The table that follows reports the mean nearest-neighbour distance and surface energy of 13 films with (001) faces, each calculated with SevenNet-0 in SevenNet.

\begin{tabular}{lrrrr}
\hline
crystal & crystal structure & film & mean nearest-neighbour distance (Å) & surface energy (J/m²) \\
\hline
Co(001) & Fd-3m & 4.3 Å & 2.353 & 2.422 \\
ZrC(001) & rock salt & 11.7 Å & 2.301 & 1.686 \\
ZrRuP(001) & Pnma & 14.6 Å & 2.497 & 1.625 \\
MnP(001) & Pnma & 8.8 Å & 2.283 & 1.568 \\
SiGeO4(001) & P2\_1 & 21.4 Å & 1.659 & 1.435 \\
TaNO(001) & P2\_1/c & 7.7 Å & 1.948 & 1.430 \\
GeO2(001) & P4\_12\_12 & 5.5 Å & 1.710 & 1.376 \\
SnO2(001) & Pa-3 & 7.8 Å & 2.043 & 1.322 \\
HfO2(001) & P2\_1/c & 7.9 Å & 1.996 & 1.290 \\
HfTiSi4(001) & P2/c & 12.2 Å & 2.549 & 1.290 \\
ZrSeO(001) & P2\_13 & 8.7 Å & 2.240 & 0.909 \\
BaSe(001) & rock salt & 6.7 Å & 3.279 & 0.235 \\
NaBiF6(001) & Fm-3m & 4.3 Å & 2.074 & 0.075 \\
\hline
\end{tabular}

The highest surface energy in the table belongs to Co(001) (2.422 J/m²), and the lowest belongs to NaBiF6(001) (0.075 J/m²). No clear connection between the surface energy and the mean nearest-neighbour distance emerges from these values.